**Lattice parameter a and density of crystals of the WC type that contain antimony**

Calculations with PBEsol in VASP were performed for 6 crystals of the WC type that contain antimony, and the resulting lattice parameter a and density are collected in the table below. The mean atomic mass is included for reference. It is obtained from the formula, not from the calculations.

```
crystal,mean atomic mass (u),a (Å),density (g/cm³)
PbSb,164,3.3442,9.7
SnSb,120,3.2563,7.6
InSb,118,3.3028,7.6
AgSb,115,3.3556,8.6
MoSb,109,3.5254,9.4
SiSb,75,3.1415,5.9
```

- A larger lattice parameter a tends to go with a higher density in this table.
- An exception is found in AgSb and PbSb: AgSb has the larger lattice parameter a of the two (3.3556 Å against 3.3442 Å), yet its density is lower than that of PbSb (8.6 g/cm³ against 9.7 g/cm³).
- The smallest lattice parameter a is obtained for SiSb, with 3.1415 Å, and the largest for MoSb, with 3.5254 Å.